This table holds calculated band gaps for 8 crystals of two elements. The method is RPBE, and the program is GPAW. The crystal structures were relaxed beforehand with PBE, a different method from the one used here. The mean atomic mass is not a calculated result. It follows from the formula.

| crystal | structure | band gap (eV) | mean atomic mass (u) |
|---|---|---|---|
| SiO2 | P6_222 | 5.791 | 20.03 |
| GeO2 | P3_221 | 3.369 | 34.88 |
| SiC | P6_3mc | 1.816 | 20.05 |
| HfC | P6_3mc | 0.828 | 95.25 |
| SiSn | P-3m1 | 0.000 | 73.40 |
| Hg3Bi2 | P-3m1 | 0.000 | 203.95 |
| GeSn | NiAs type | 0.000 | 95.67 |
| Pd2Ge | P6_3/mmc | 0.000 | 95.16 |

Crystals with a larger band gap mostly have a lower mean atomic mass. Compare HfC and SiSn. The band gap of HfC is larger, 0.828 eV against 0.000 eV, but its mean atomic mass is higher: 95.25 u against 73.40 u.